## Crystals of space group R3m compared by maximum zone-centre phonon frequency without LO shift, minimum optical phonon frequency, density and volume per atom

SevenNet-l3i5+D3(BJ) calculations in SevenNet 0.13.0 gave the maximum zone-centre phonon frequency without LO shift, minimum optical phonon frequency, density and volume per atom listed here for 13 crystals of space group R3m.

```json
[
  {"crystal": "InBPN", "max. phonon at Γ, no LO shift (cm⁻¹)": 1009, "min. optical phonon at Γ (cm⁻¹)": 132.22, "density (g/cm³)": 5.074, "volume per atom (Å³)": 13.96},
  {"crystal": "ZnGeN2", "max. phonon at Γ, no LO shift (cm⁻¹)": 770, "min. optical phonon at Γ (cm⁻¹)": 119.06, "density (g/cm³)": 5.915, "volume per atom (Å³)": 11.65},
  {"crystal": "YSc2In2N5", "max. phonon at Γ, no LO shift (cm⁻¹)": 632, "min. optical phonon at Γ (cm⁻¹)": 81.96, "density (g/cm³)": 6.344, "volume per atom (Å³)": 12.53},
  {"crystal": "InGaZnO4", "max. phonon at Γ, no LO shift (cm⁻¹)": 617, "min. optical phonon at Γ (cm⁻¹)": 83.81, "density (g/cm³)": 6.235, "volume per atom (Å³)": 11.94},
  {"crystal": "KNbS3", "max. phonon at Γ, no LO shift (cm⁻¹)": 407, "min. optical phonon at Γ (cm⁻¹)": 54.71, "density (g/cm³)": 3.288, "volume per atom (Å³)": 23.05},
  {"crystal": "Cs2HfI3Cl3", "max. phonon at Γ, no LO shift (cm⁻¹)": 298, "min. optical phonon at Γ (cm⁻¹)": 16.82, "density (g/cm³)": 4.422, "volume per atom (Å³)": 38.86},
  {"crystal": "GaSe", "max. phonon at Γ, no LO shift (cm⁻¹)": 286, "min. optical phonon at Γ (cm⁻¹)": 46.36, "density (g/cm³)": 5.031, "volume per atom (Å³)": 24.54},
  {"crystal": "Cs2GeI3Cl3", "max. phonon at Γ, no LO shift (cm⁻¹)": 282, "min. optical phonon at Γ (cm⁻¹)": 22.95, "density (g/cm³)": 4.181, "volume per atom (Å³)": 36.43},
  {"crystal": "Cs2SnI3Cl3", "max. phonon at Γ, no LO shift (cm⁻¹)": 269, "min. optical phonon at Γ (cm⁻¹)": 13.09, "density (g/cm³)": 4.189, "volume per atom (Å³)": 38.39},
  {"crystal": "Cs2PbI3Cl3", "max. phonon at Γ, no LO shift (cm⁻¹)": 234, "min. optical phonon at Γ (cm⁻¹)": 12.42, "density (g/cm³)": 4.599, "volume per atom (Å³)": 38.51},
  {"crystal": "RbLiIBr", "max. phonon at Γ, no LO shift (cm⁻¹)": 233, "min. optical phonon at Γ (cm⁻¹)": 47.48, "density (g/cm³)": 3.851, "volume per atom (Å³)": 32.26},
  {"crystal": "InTe", "max. phonon at Γ, no LO shift (cm⁻¹)": 191, "min. optical phonon at Γ (cm⁻¹)": 28.24, "density (g/cm³)": 5.760, "volume per atom (Å³)": 34.94},
  {"crystal": "InBiTeSe2", "max. phonon at Γ, no LO shift (cm⁻¹)": 170, "min. optical phonon at Γ (cm⁻¹)": 41.68, "density (g/cm³)": 7.292, "volume per atom (Å³)": 27.75}
]
```

Where the minimum optical phonon frequency is higher, the volume per atom tends to be smaller. InBPN goes against this: its minimum optical phonon frequency is higher than that of InGaZnO4 (132.22 cm⁻¹ against 83.81 cm⁻¹), yet its volume per atom is larger (13.96 Å³ against 11.94 Å³). Averaged over the 3 crystals that contain nitrogen, the minimum optical phonon frequency is 111.08 cm⁻¹, against 36.76 cm⁻¹ for the remainder.